## Crystals of space group Cmcm that contain hydrogen: densities of states near the Fermi level

For 7 crystals of space group Cmcm that contain hydrogen, the densities of states near the Fermi level below were computed with PBEsol using CP2K 2026.2. Structures: relaxed with PBE before these calculations. No calculation is needed for the mean atomic mass: the formula gives it.

| crystal | mean atomic mass (u) | DOS within 0.2 eV of the Fermi level (states/eV per atom) |
|---|---|---|
| ZrPbH3 | 60.29 | 0.201 |
| HfVH3 | 46.49 | 0.521 |
| ZrSbH3 | 43.20 | 0.231 |
| VSnH3 | 34.54 | 0.351 |
| ZrGeH3 | 33.38 | 0.147 |
| ZrVH3 | 29.04 | 0.528 |
| ZrSiH3 | 24.47 | 0.164 |

These data show no clear trend of density of states near the Fermi level with mean atomic mass. The density of states near the Fermi level ranges from 0.147 states/eV per atom for ZrGeH3 to 0.528 states/eV per atom for ZrVH3.